This table summarizes substitution energy, distance to the site's neighbours and change in volume per atom of 8 selenium-doped crystals, as computed at the MACE-MPA-0 level with MACE.

| crystal | crystal structure | defect | substitution energy (eV) | mean distance to neighbours (Å) | change in volume (%) |
|---|---|---|---|---|---|
| CaZn2P2 | P-3m1 | Se-doped, cell of 30 atoms | -0.5 | 2.6806 | 1.00 |
| ZrSiS | P4/nmm | Se-doped, cell of 24 atoms | 0.5 | 2.7263 | 1.21 |
| LiCl | wurtzite | Se-doped, cell of 36 atoms | 3.3 | 2.4825 | 1.47 |
| NbGaO4 | C2/m | Se-doped, cell of 36 atoms | 4.9 | 2.3631 | 3.56 |
| Ta2N | CdI2 type | Se-doped, cell of 27 atoms | 3.7 | 2.4189 | 3.79 |
| TaWCN | Pmm2 | Se-doped, cell of 32 atoms | 2.6 | 2.4100 | 3.80 |
| RuO2 | P4_2/mnm | Se-doped, cell of 24 atoms | 3.0 | 2.2731 | 4.08 |
| Si3Ge3N8 | R3 | Se-doped, cell of 28 atoms | 2.8 | 2.2875 | 6.47 |

The data show a tendency for distance to the site's neighbours to be smaller where change in volume per atom is larger. An exception is Se-doped ZrSiS, whose change in volume per atom of 1.21 % exceeds that of Se-doped CaZn2P2 (1.00 %), yet whose distance to the site's neighbours (2.7263 Å) is larger than that of Se-doped CaZn2P2 (2.6806 Å). The 3 crystals that contain nitrogen have a mean change in volume per atom of 4.69 %, the others 2.26 %. Here the defects carry no charge, and their energies assume atoms are exchanged with the pure elements.